Calculated band gaps of crystals of space group P2_1/m that contain germanium

Listed here are 10 crystals of space group P2_1/m that contain germanium with their band gaps. The values were calculated with SCAN, using VASP. The crystal structures had previously been relaxed with PBEsol. The mean atomic mass requires no calculation beyond the formula itself.

<table>
<tr><th>crystal</th><th>mean atomic mass (u)</th><th>band gap (eV)</th></tr>
<tr><td>Pt2SiGe</td><td>123</td><td>0.000</td></tr>
<tr><td>HfTiGe2</td><td>93</td><td>0.000</td></tr>
<tr><td>Ge2SiN4</td><td>33</td><td>3.222</td></tr>
<tr><td>Pd2SiGe</td><td>78</td><td>0.000</td></tr>
<tr><td>RbGeCl3</td><td>53</td><td>3.939</td></tr>
<tr><td>Si4Ge3Sn</td><td>56</td><td>0.618</td></tr>
<tr><td>GeSn2N4</td><td>52</td><td>0.851</td></tr>
<tr><td>Si2GeSn</td><td>62</td><td>0.402</td></tr>
<tr><td>Ni2SiGe</td><td>55</td><td>0.000</td></tr>
<tr><td>Co2SiGe</td><td>55</td><td>0.000</td></tr>
</table>

A larger band gap generally goes with a lower mean atomic mass in this table, with some exceptions. Compared with Ni2SiGe, Si2GeSn has the larger band gap (0.402 eV against 0.000 eV) and yet the higher mean atomic mass (62 u against 55 u).